### Calculated volume per atom and density for elemental crystals

We report the volume per atom and density of 9 elemental crystals. Each value was calculated with BLYP, as implemented in VASP 6.6.1.

```
crystal  structure  volume per atom (Å³)  density (g/cm³)
Ta             bcc                  18.8            16.02
Os             bcc                  15.4            20.47
Ag          P6/mmm                  19.8             9.06
Na             hcp                  37.5             1.02
Cs            C2/c                 137.2             1.61
B             R-3m                   7.4             2.43
Pb        P6_3/mmc                  34.8             9.88
Ag        I4_1/amd                  21.4             8.39
Sr           Pm-3m                  62.4             2.33
```

Values of the density lie between 1.02 g/cm³, for Na, and 20.47 g/cm³, for Os. The density mostly decreases as the volume per atom increases. Compared with B, Pb has a larger volume per atom (34.8 Å³ against 7.4 Å³) but a higher density (9.88 g/cm³ against 2.43 g/cm³), contrary to the trend. The higher density of Pb follows from its heavier atoms: the mean atomic mass is 207 u for Pb and 11 u for B. This outweighs its larger volume per atom.